The table lists the volume per atom and formation energy of 13 crystals of four elements, calculated at the PBEsol level with Quantum ESPRESSO. Values of the mean atomic mass follow from the formula of each crystal and are not calculation results.

```
crystal,structure,volume per atom (Å³),formation energy (eV/atom),mean atomic mass (u)
Ba2SrTi3O9,Amm2,12.441,-3.2410,43.3
KYZr2O6,P4/mmm,13.541,-3.1522,40.6
Sr2TiSnO6,Fm-3m,12.578,-2.7821,43.8
ZrSnPb2O6,P4/mmm,13.861,-1.9803,72.0
Mg2ZnCdO4,R-3m,10.351,-1.9655,36.3
NaZnBO3,C2/c,10.085,-1.9405,24.5
CaRu2GeO6,Fm-3m,11.523,-1.2305,41.1
KScI2N2,P4/mbm,29.655,-1.0340,61.0
NiPt3Si2Ge2,Pm,14.739,-0.5752,105.7
LaTaCd2N4,I-4m2,13.951,-0.4846,75.1
Ga2In2AsP3,Pmm2,23.264,-0.2691,67.1
Mn3Co3Ni2N2,P4mm,10.122,-0.1187,48.7
InBSbN,R3m,17.103,0.0743,65.3
```

The volume per atom ranges from 10.085 Å³ for NaZnBO3 to 29.655 Å³ for KScI2N2. A higher mean atomic mass is, for the most part, accompanied by a larger volume per atom. One departure from the trend concerns LaTaCd2N4 and KScI2N2: the mean atomic mass of LaTaCd2N4 is higher (75.1 u versus 61.0 u), yet its volume per atom (13.951 Å³) is smaller than that of KScI2N2 (29.655 Å³). A comparable exception arises for Mn3Co3Ni2N2 and KYZr2O6. The higher mean atomic mass belongs to Mn3Co3Ni2N2 (48.7 u, compared with 40.6 u for KYZr2O6), but the volume per atom of Mn3Co3Ni2N2, 10.122 Å³, is smaller than that of KYZr2O6, 13.541 Å³.